Below are the calculated bulk modulus, mean nearest-neighbour distance and shear modulus of 13 crystals that contain strontium. All values were obtained with SevenNet-l3i5+D3(BJ) in SevenNet 0.13.0.

```json
[
  {"crystal": "SrTi2PbO6", "structure": "Amm2", "bulk modulus (GPa)": 115.2, "mean nearest-neighbour distance (Å)": 2.04, "shear modulus (GPa)": 66},
  {"crystal": "Sr2ZrTiO6", "structure": "Amm2", "bulk modulus (GPa)": 134.4, "mean nearest-neighbour distance (Å)": 2.08, "shear modulus (GPa)": 38},
  {"crystal": "BaSrHfTiO6", "structure": "Pmm2", "bulk modulus (GPa)": 149.0, "mean nearest-neighbour distance (Å)": 2.13, "shear modulus (GPa)": 88},
  {"crystal": "BaSrTiSnO6", "structure": "I-4", "bulk modulus (GPa)": 157.6, "mean nearest-neighbour distance (Å)": 2.14, "shear modulus (GPa)": 84},
  {"crystal": "Sr2ScTaO6", "structure": "P4/mmm", "bulk modulus (GPa)": 156.2, "mean nearest-neighbour distance (Å)": 2.14, "shear modulus (GPa)": 88},
  {"crystal": "SrCaHf2O6", "structure": "Imm2", "bulk modulus (GPa)": 164.2, "mean nearest-neighbour distance (Å)": 2.14, "shear modulus (GPa)": 85},
  {"crystal": "Sr2ScNbO6", "structure": "P4/mmm", "bulk modulus (GPa)": 151.6, "mean nearest-neighbour distance (Å)": 2.15, "shear modulus (GPa)": 83},
  {"crystal": "Sr2ScBiO6", "structure": "P4/mmm", "bulk modulus (GPa)": 125.1, "mean nearest-neighbour distance (Å)": 2.21, "shear modulus (GPa)": 68},
  {"crystal": "BaSrSn2O4", "structure": "P2_1", "bulk modulus (GPa)": 44.3, "mean nearest-neighbour distance (Å)": 2.22, "shear modulus (GPa)": 21},
  {"crystal": "SrMgO2", "structure": "P4/mmm", "bulk modulus (GPa)": 110.3, "mean nearest-neighbour distance (Å)": 2.39, "shear modulus (GPa)": 67},
  {"crystal": "Ba2SrPbI2Cl2F4", "structure": "Pm", "bulk modulus (GPa)": 33.7, "mean nearest-neighbour distance (Å)": 2.80, "shear modulus (GPa)": 14},
  {"crystal": "Sr4Se3S", "structure": "Pm-3m", "bulk modulus (GPa)": 47.9, "mean nearest-neighbour distance (Å)": 3.08, "shear modulus (GPa)": 24},
  {"crystal": "SrTe", "structure": "rock salt", "bulk modulus (GPa)": 37.5, "mean nearest-neighbour distance (Å)": 3.31, "shear modulus (GPa)": 16}
]
```

The largest mean nearest-neighbour distance in the table belongs to SrTe, at 3.31 Å. The smallest mean nearest-neighbour distance belongs to SrTi2PbO6, at 2.04 Å. Where the mean nearest-neighbour distance is larger, the bulk modulus is usually lower. The tendency does not hold for BaSrTiSnO6 and SrTi2PbO6. The mean nearest-neighbour distance of BaSrTiSnO6 is larger, 2.14 Å against 2.04 Å, but its bulk modulus, 157.6 GPa, is higher than that of SrTi2PbO6, 115.2 GPa. Likewise, Sr2ScTaO6 has a larger mean nearest-neighbour distance than Sr2ZrTiO6 (2.14 Å and 2.08 Å, respectively), while the bulk modulus of Sr2ScTaO6 (156.2 GPa) is higher than that of Sr2ZrTiO6 (134.4 GPa).